For 7 crystals of space group P4/mmm we tabulate the effective hole mass, mean nearest-neighbour distance and effective electron mass. These are computed results, obtained with PBE using CP2K.

| crystal | hole mass (mₑ) | mean nearest-neighbour distance (Å) | electron mass (mₑ) |
|---|---|---|---|
| CsPbIBr2 | 0.156 | 3.3091 | 0.18 |
| CsPbI2Cl | 0.159 | 3.3052 | 0.18 |
| TiGe2SnO6 | 1.468 | 2.1292 | 0.29 |
| Sr3Zr2PbO9 | 1.378 | 2.2743 | 0.31 |
| Li2TaNbO6 | 1.727 | 2.1256 | 0.41 |
| Ca2TiGeO6 | 1.124 | 2.0618 | 0.42 |
| CaTiSO2 | 1.461 | 2.2158 | 0.45 |

The mean nearest-neighbour distance ranges from 2.0618 Å for Ca2TiGeO6 up to 3.3091 Å for CsPbIBr2. As a general trend, a crystal with a larger effective electron mass tends to have a smaller mean nearest-neighbour distance. The trend does not hold for CaTiSO2 and Li2TaNbO6. Although the effective electron mass of CaTiSO2 is larger (0.45 mₑ against 0.41 mₑ), its mean nearest-neighbour distance of 2.2158 Å is larger than the 2.1256 Å of Li2TaNbO6.